Films with (11-20) faces: computed density of states near the Fermi level and work function

Here are the calculated density of states near the Fermi level and work function for 12 films with (11-20) faces, obtained with PBEsol in Quantum ESPRESSO 7.5.

```
crystal            crystal structure    film  DOS within 0.2 eV of the Fermi level (states/eV per atom)  work function (eV)
Ni2Pd(11-20)               CdI2 type   6.5 Å                                                      1.766                4.69
FeCo5(11-20)                   P-6m2   6.1 Å                                                      0.937                4.50
Be2GaCo4Ge(11-20)               R-3m   7.7 Å                                                      0.791                4.99
TiNbN2(11-20)                  P-6m2   8.7 Å                                                      0.661                3.98
ZrNbCN(11-20)                   P3m1   7.8 Å                                                      0.557                3.66
CoNiSi2Ge2(11-20)                R3m   3.9 Å                                                      0.549                4.63
S(11-20)                       Pm-3m  16.0 Å                                                      0.473                5.09
TaHgS2(11-20)                   R-3m   6.6 Å                                                      0.412                4.96
NiPdSi4(11-20)                  R-3m   3.9 Å                                                      0.372                4.48
Ga2CuSiN4(11-20)               P-6m2   4.8 Å                                                      0.368                5.25
PtSb2(11-20)                   P-3m1   3.9 Å                                                      0.346                4.65
Li5In4(11-20)                  P-3m1   9.4 Å                                                      0.334                3.90
```

Ni2Pd(11-20) has the highest density of states near the Fermi level in the table (1.766 states/eV per atom). The lowest density of states near the Fermi level belongs to Li5In4(11-20) (0.334 states/eV per atom). In this table the density of states near the Fermi level and the work function show no clear relation.